Films with (110) faces: density of states near the Fermi level and mean nearest-neighbour distance

What this table holds is the density of states near the Fermi level and mean nearest-neighbour distance of 17 films with (110) faces. None of it is measured: every value comes from PBE calculations run in VASP.

| crystal | crystal structure | film | DOS within 0.2 eV of the Fermi level (states/eV per atom) | mean nearest-neighbour distance (Å) |
|---|---|---|---|---|
| RuSi(110) | CsCl type | 12.5 Å | 0.3 | 2.4964 |
| TiN(110) | rock salt | 9.0 Å | 0.4 | 2.0511 |
| Ni2RuSi6(110) | Immm | 9.5 Å | 0.4 | 2.3487 |
| MgAu(110) | CsCl type | 18.7 Å | 0.3 | 2.8387 |
| Fe2CoNi(110) | P4/mmm | 5.4 Å | 1.1 | 2.4579 |
| ZnCu(110) | CsCl type | 8.4 Å | 0.4 | 2.5717 |
| AlPt(110) | P4/mmm | 11.4 Å | 0.3 | 2.6148 |
| MgHg2(110) | I4/mmm | 11.1 Å | 0.3 | 2.9765 |
| NaIn(110) | CsCl type | 8.0 Å | 0.7 | 3.2229 |
| Fe3Co2Ni(110) | P4/mmm | 6.1 Å | 0.8 | 2.4078 |
| ScTiRu2(110) | – | 9 Å, Ti at the surface | 0.9 | 2.6109 |
| Co3NiB2(110) | Fmm2 | 5.4 Å | 1.1 | 2.0308 |
| SrAg2(110) | Imma | 8.2 Å | 0.5 | 2.9603 |
| CoNiCu(110) | I4mm | 3.5 Å | 1.1 | 2.3835 |
| La2CuSi(110) | P4/mmm | 7.7 Å | 0.9 | 3.0578 |
| AlCo(110) | CsCl type | 14.1 Å | 0.5 | 2.4409 |
| Ta(110) | bcc | 4.7 Å | 1.6 | 2.7087 |

Knowing the density of states near the Fermi level of a crystal here doesn't tell you much about its mean nearest-neighbour distance, since the two aren't related in any obvious way. NaIn(110) comes out with the largest mean nearest-neighbour distance in the table, 3.2229 Å, while Co3NiB2(110) has the smallest, 2.0308 Å.